Values of change in volume per atom and distance to the site's neighbours in a set of point defects in crystals that contain rhodium

All entries in the table come from r2SCAN calculations in the unnamed code and give the change in volume per atom and distance to the site's neighbours of 9 point defects in crystals that contain rhodium.

| crystal | crystal structure | defect | change in volume (%) | mean distance to neighbours (Å) |
|---|---|---|---|---|
| LaRh3B | Pm-3m | 25% O | 0.77 | 2.1825 |
| ThRhSi3 | I4mm | Al-doped, cell of 25 atoms | 0.63 | 2.5276 |
| AlRh | CsCl type | 12.5% Pt | 1.17 | 2.6076 |
| Al6CoRh2Ru3 | Cmmm | Pt-doped, cell of 48 atoms | 0.78 | 2.6294 |
| Rh | fcc | Co-doped, cell of 27 atoms | −0.52 | 2.6585 |
| CuRh2Se4 | spinel | I-doped, cell of 28 atoms | 2.00 | 2.6624 |
| HfRh3 | Cu3Au type | Ta-doped, cell of 32 atoms | −0.54 | 2.7334 |
| LaRhSi3 | I4mm | Sb-doped, cell of 25 atoms | 2.70 | 2.7753 |
| Ti2Al2RhIrRu2 | I4mm | Co-doped, cell of 32 atoms | −0.80 | 2.7781 |

Of all entries, Sb-doped LaRhSi3 has the largest change in volume per atom, at 2.70 %, and Co-doped Ti2Al2RhIrRu2 the smallest change in volume per atom, at −0.80 %. The table shows no clear relation between change in volume per atom and distance to the site's neighbours. LaRh3B with 25% O and Pt-doped Al6CoRh2Ru3 have nearly the same change in volume per atom, 0.77 % and 0.78 %, but their distance to the site's neighbours differs clearly, 2.1825 Å against 2.6294 Å.